**Crystals that contain antimony: density and volume per atom**

Calculated values of density and volume per atom for 16 crystals that contain antimony are collected in the table. The calculations used PBE in VASP 6.6.1. The mean atomic mass needs no calculation of the crystal, since the formula fixes it.

\begin{tabular}{lrrr}
\hline
crystal & mean atomic mass (u) & density (g/cm³) & volume per atom (Å³) \\
\hline
Sb2Se3 (Pmmm) & 96.1 & 5.233 & 30.49 \\
InSb2As3 (P4mm) & 97.2 & 6.476 & 24.92 \\
Ga3Sb (I4/mmm) & 82.7 & 5.992 & 22.93 \\
Zn3Sb4O6F6 (I-43m) & 47.0 & 5.168 & 15.10 \\
SbS3 (Cu3Au type) & 54.5 & 4.759 & 19.01 \\
Sb3Se (P4/mmm) & 111.1 & 7.193 & 25.64 \\
Ga3BSb2 (P6/mmm) & 77.2 & 5.661 & 22.66 \\
Sb3C (ReO3 type) & 94.3 & 5.588 & 28.03 \\
SbTe2O3 (I4/mmm) & 70.8 & 6.822 & 17.24 \\
AlSbSe3 (P6\_3/mmc) & 77.1 & 4.657 & 27.50 \\
AlGa5Sb6 (P-4m2) & 92.2 & 5.096 & 30.03 \\
Al3InSb4 (P1) & 85.4 & 4.472 & 31.69 \\
Sb2Te4O (I-42m) & 110.0 & 6.060 & 30.14 \\
In3Sb (P6/mmm) & 116.6 & 5.023 & 38.53 \\
Be4Sb3 (Im-3m) & 57.3 & 5.029 & 18.93 \\
AlGa2Sb3 (P-6m2) & 88.6 & 6.066 & 24.26 \\
\hline
\end{tabular}

- In most cases, the mean atomic mass is higher where the volume per atom is larger.
- Al3InSb4 runs against this: its volume per atom is larger than that of Sb3Se (31.69 Å³ against 25.64 Å³), yet its mean atomic mass, 85.4 u, is lower than the 111.1 u of Sb3Se.
- Of the crystals in the table, In3Sb has the largest volume per atom, 38.53 Å³, and Zn3Sb4O6F6 the smallest volume per atom, 15.10 Å³.
- A mean volume per atom of 31.71 Å³ belongs to the 3 crystals that contain indium. For the remaining crystals it is 24.00 Å³.

PBE usually gives volumes slightly larger than measured, and so densities slightly too low.